Worked example on crystals of space group I-42d that contain sulfur: lattice parameter c and band gap

We calculated the lattice parameter c and band gap for 11 crystals of space group I-42d that contain sulfur with LDA in CP2K. The results are given in the table.

| crystal | c (Å) | band gap (eV) |
|---|---|---|
| Mg2SeS | 11.543 | 2.615 |
| CuInS2 | 10.946 | 0.000 |
| Zn2SeS | 10.886 | 1.600 |
| AgGaS2 | 10.452 | 0.812 |
| GaCuS2 | 10.410 | 0.786 |
| AlAgS2 | 10.384 | 1.792 |
| AlCuS2 | 10.367 | 1.815 |
| SnS2 | 10.343 | 1.636 |
| CrS2 | 9.612 | 0.000 |
| GeS2 | 9.170 | 2.225 |
| CuBS2 | 8.984 | 1.655 |

- In this table, the lattice parameter c and the band gap showed no clear relation to each other.
- The largest lattice parameter c in the table belonged to Mg2SeS, at 11.543 Å, while CuBS2 had the smallest lattice parameter c, at 8.984 Å.
- Although their lattice parameters c were close (10.946 Å for CuInS2, 10.886 Å for Zn2SeS), the band gaps differed clearly: 0.000 eV against 1.600 eV.